**A table of volume per atom, formation energy and density for crystals that contain titanium**

For 9 crystals that contain titanium, the volume per atom, formation energy and density were computed with AM05 in VASP 6.6.1, and the results appear in the table. The mean atomic mass in the table was not a result of the calculations. It followed directly from the chemical formula.

```
crystal    structure  volume per atom (Å³)  mean atomic mass (u)  formation energy (eV/atom)  density (g/cm³)
TiIrRuGe        P4mm                14.108                   103                      −0.508            12.18
TiNbAsC       P4/mmm                13.833                    57                      −0.230             6.83
TiAl          P4/mmm                15.772                    37                      −0.416             3.94
Ti2VGe6         C222                15.046                    65                      −0.455             7.14
TiMo3          Pm-3n                15.442                    84                       0.007             9.03
Ti2TaSiC2      P-6m2                11.962                    55                      −0.817             7.61
Ti2MoSiC2      P-6m2                11.601                    41                      −0.706             5.82
TiAlNiRu        P4mm                13.107                    59                      −0.651             7.43
TiTaMo2         P4mm                15.888                   105                      −0.085            10.99
```

The density ranged from 3.94 g/cm³ for TiAl to 12.18 g/cm³ for TiIrRuGe. Crystals with a higher density mostly had a higher mean atomic mass as well. One exception was Ti2TaSiC2 compared with Ti2VGe6. Its density was higher, at 7.61 g/cm³ versus 7.14 g/cm³, but its mean atomic mass, at 55 u, was lower than the 65 u of Ti2VGe6. The lower density of Ti2VGe6 came entirely from how much room its atoms took up: 15.046 Å³ per atom, while Ti2TaSiC2 needed only 11.962 Å³. That outweighed the heavier atoms of Ti2VGe6, because density is mean atomic mass divided by volume per atom.